### Fermi velocities of crystals of three elements

The following table covers 9 crystals of three elements. Their Fermi velocities are not measured values but results of PBE calculations that I carried out with GPAW. I obtained the mean atomic mass from the formula, not from the calculations.

| crystal | mean Fermi velocity (×10⁵ m/s) | mean atomic mass (u) |
|---|---|---|
| Co2NiPt (I4/mmm) | 3.08 | 93 |
| MgSiSb2 (R3m) | 3.42 | 74 |
| VWAs2 (P-3m1) | 3.51 | 96 |
| B2SbN (R3m) | 4.11 | 39 |
| Zn2TeSe (P-6m2) | 5.04 | 84 |
| ZrTaSi2 (Cmmm) | 5.10 | 82 |
| Pd2SiGe (P4/mmm) | 6.10 | 78 |
| LuIn2Ge (P4/mmm) | 7.50 | 119 |
| LiZn2Tl (I4/mmm) | 10.96 | 86 |

The mean atomic mass does not follow the Fermi velocity in any evident way here. Among these crystals, the Fermi velocity reaches its maximum of 10.96 ×10⁵ m/s for LiZn2Tl and its minimum of 3.08 ×10⁵ m/s for Co2NiPt.